Using UPET 0.3.1 and PET-OMat-S, we determined the maximum zone-centre phonon frequency without LO shift, minimum optical phonon frequency and transverse speed of sound of 13 crystals of space group P2/m. The table summarizes these results.

```
crystal    max. phonon at Γ, no LO shift (cm⁻¹)  min. optical phonon at Γ (cm⁻¹)  transverse speed of sound (km/s)
TaW7                                        213                             95.0                              2.59
NaScZn4P4                                   330                             76.6                              3.25
Nb3W                                        223                            123.4                              1.49
Ti4Si3Ge                                    373                             81.4                              3.35
Pb3SeS2                                     204                            -27.0                              1.82
MnFe2Co                                     306                            165.1                              3.11
TiTaAg2                                     188                             42.8                              1.80
NbV3O8                                      839                           -106.8                              4.45
CoNiPd2                                     259                             53.0                              2.68
Sc2AlInN4                                   656                            134.1                              4.61
MnNi2Pt3                                    260                             71.9                              2.40
Zr6HfRuN8                                   554                             64.3                              3.94
FeNi2Pt3                                    268                             72.6                              2.51
```

In general, a higher maximum zone-centre phonon frequency without LO shift went together with a higher transverse speed of sound, although not in every case. Against this tendency, the maximum zone-centre phonon frequency without LO shift of Nb3W (223 cm⁻¹) exceeded that of Pb3SeS2 (204 cm⁻¹), while the transverse speed of sound of Nb3W, at 1.49 km/s, was lower than that of Pb3SeS2, at 1.82 km/s. Among these crystals, the transverse speed of sound was highest for Sc2AlInN4, with 4.61 km/s, and lowest for Nb3W, with 1.49 km/s. The table reported imaginary phonon frequencies as negative numbers. Any such entry meant that the structure was not stable in the given form.